# Computed maximum gap near the Fermi level, substitution energy and change in volume per atom in a set of indium-doped crystals

The table below lists maximum gap near the Fermi level, substitution energy and change in volume per atom for 18 indium-doped crystals, calculated with PBEsol in the unnamed plane-wave code.

| crystal | crystal structure | defect | max. gap near the Fermi level (eV) | substitution energy (eV) | change in volume (%) |
|---|---|---|---|---|---|
| MgCd2Se3 | Cmc2_1 | In-doped, cell of 24 atoms | 0.789 | 2.167 | 2.17 |
| NaTi2BiO6 | R3 | In-doped, cell of 40 atoms | 2.375 | 6.594 | 2.62 |
| LaLuF6 | P2/m | In-doped, cell of 32 atoms | 5.364 | 6.275 | -2.86 |
| Cs2TeCl6 | Fm-3m | In-doped, cell of 36 atoms | 2.620 | -0.823 | -1.45 |
| MgCu2SiS4 | Pmn2_1 | In-doped, cell of 32 atoms | 1.575 | 1.161 | 2.72 |
| Cu2SiS3 | Cc | In-doped, cell of 36 atoms | 1.047 | 0.543 | 2.31 |
| MgSnAsP | I2_12_12_1 | In-doped, cell of 40 atoms | 0.701 | 1.302 | 1.01 |
| ZnCu2SiS4 | Pmn2_1 | In-doped, cell of 32 atoms | 0.548 | 1.616 | 2.66 |
| Ag2O3 | Fdd2 | In-doped, cell of 30 atoms | 0.425 | -3.432 | 0.56 |
| SrZrO3 | Pnma | In-doped, cell of 40 atoms | 3.758 | 7.750 | 0.37 |
| Sr2SnO4 | Cmce | In-doped, cell of 28 atoms | 2.947 | 2.612 | 1.10 |
| Sr4SnO6 | R-3c | In-doped, cell of 44 atoms | 3.132 | 2.493 | 0.18 |
| ZrGeO4 | P4/nbm | In-doped, cell of 24 atoms | 3.484 | 2.733 | 4.05 |
| SnSeO4 | Pnma | In-doped, cell of 24 atoms | 0.872 | 1.055 | -1.34 |
| Si3SnO8 | Immm | In-doped, cell of 48 atoms | 3.598 | 2.414 | 0.67 |
| MgSiP2 | I-42d | In-doped, cell of 40 atoms | 1.154 | 1.618 | -0.04 |
| MgSnO3 | R-3 | In-doped, cell of 40 atoms | 2.621 | 2.607 | 0.48 |
| Bi2SeO2 | I4/mmm | In-doped, cell of 25 atoms | 0.695 | 0.016 | -1.15 |

The largest change in volume per atom in the table is that of In-doped ZrGeO4, at 4.05 %, and the smallest is that of In-doped LaLuF6, at -2.86 %. Within this set, the change in volume per atom gives no clear indication of the maximum gap near the Fermi level. A mean change in volume per atom of 2.56 % is found for the 3 crystals that contain copper, and one of 0.42 % for the others.

Defect energies are for neutral defects, with atoms exchanged against the pure elements.